The following table reports calculated mean nearest-neighbour distance and surface energy for 11 films with (111) faces. The calculations were made with EAM, and LAMMPS was used throughout.

| crystal | crystal structure | film | mean nearest-neighbour distance (Å) | surface energy (J/m²) |
|---|---|---|---|---|
| Au3Pd(111) | Cu3Au type | 7.0 Å | 2.777 | 1.1 |
| Al2Cu(111) | antifluorite | 16.5 Å | 2.447 | 1.1 |
| Cu3Au(111) | Cu3Au type | 12.9 Å | 2.592 | 1.3 |
| Pt(111) | fcc | 4.6 Å | 2.607 | 1.4 |
| FePd3(111) | Cu3Au type | 9.0 Å | 2.666 | 1.6 |
| Fe3Ni(111) | Cu3Au type | 6.0 Å | 2.446 | 1.6 |
| FeCo3(111) | Cu3Au type | 6.0 Å | 2.487 | 1.8 |
| Co3W(111) | Cu3Au type | 6.2 Å | 2.541 | 2.0 |
| PdPt3(111) | Cu3Au type | 9.1 Å | 2.688 | 2.0 |
| Fe3Pt(111) | Cu3Au type | 10.6 Å | 2.503 | 2.1 |
| Ru(111) | fcc | 4.4 Å | 2.679 | 2.7 |

At the upper end of the range in mean nearest-neighbour distance stands Au3Pd(111), with 2.777 Å. At the lower end stands Fe3Ni(111), with 2.446 Å. For the crystals listed, knowledge of the mean nearest-neighbour distance gives little indication of the surface energy. With respect to mean nearest-neighbour distance, PdPt3(111) and Ru(111) are almost alike, at 2.688 Å and 2.679 Å. With respect to surface energy, they are not: 2.0 J/m² against 2.7 J/m².